Calculations with r2SCAN, run in the unnamed plane-wave code, gave the density and formation energy of 15 crystals that contain tantalum, which are listed in the table.

```
crystal       structure  density (g/cm³)  formation energy (eV/atom)
ScHfTaO6         P4_2nm             7.64                      -3.562
BaCaScTaO6        F-43m             6.18                      -3.423
Ba2ZrTaO6         Fm-3m             7.47                      -3.376
TaAlO4               P1             6.04                      -3.091
TaAsP4O10            Pc             3.90                      -1.767
ZrTaNb2N4          P3m1             9.76                      -1.427
TaP           NiAs type            11.22                      -0.922
Ta2WCN2            P3m1            15.16                      -0.902
TaNbC2            Fd-3m            11.05                      -0.719
Zr2TaGe6           C222             8.51                      -0.416
TaSiC2              R3m             7.89                      -0.018
Ta5C3          P6_3/mcm            15.67                       0.057
TaNb2       cubic Laves            10.97                       0.105
TaCu            WC type            13.32                       0.293
MgTa3             Pm-3n            12.94                       0.345
```

The formation energy ranged from -3.562 eV/atom for ScHfTaO6 to 0.345 eV/atom for MgTa3, so these two crystals had the lowest and the highest formation energy in the set. Across the table, the density was generally higher for crystals whose formation energy was higher.

Against this tendency, TaNb2 had a higher formation energy than Ta2WCN2 (0.105 eV/atom against -0.902 eV/atom) but a density that was lower (10.97 g/cm³ against 15.16 g/cm³). The 5 crystals that contain oxygen had a mean formation energy of -3.044 eV/atom, against -0.360 eV/atom for the remaining crystals.